# Poisson's ratio and density computed for a set of crystals of two elements

The table lists Poisson's ratio and density for 21 crystals of two elements, calculated with r2SCAN in VASP 6.6.1.

```
crystal              Poisson's ratio  density (g/cm³)
HfC (rock salt)                 0.19            12.72
SrB6 (Pm-3m)                    0.19             3.44
CrB3 (R-3m)                     0.20             4.44
GaAs (Pa-3)                     0.20             5.69
HgTe (P3_121)                   0.21             8.32
YMg (CsCl type)                 0.24             3.39
ThAl (Cmcm)                     0.27             8.01
HfO2 (rutile)                   0.28             9.40
FeSi (CsCl type)                0.29             6.86
RbF (rock salt)                 0.30             3.88
K2O (antifluorite)              0.30             2.42
NiPt (P4/mmm)                   0.31            16.23
Cs3Sr (Cu3Au type)              0.32             2.06
MgS (wurtzite)                  0.34             2.07
BiF3 (ReO3 type)                0.35             4.78
Cu3Pd (Cu3Au type)              0.36             9.91
Ag3Pt (Cu3Au type)              0.37            12.92
CuBr (zinc blende)              0.39             5.26
Au2Pb (cubic Laves)             0.40            15.34
CdO (wurtzite)                  0.43             6.47
PdTe (zinc blende)              0.48             7.22
```

In this table, Poisson's ratio and density show no clear relation to each other.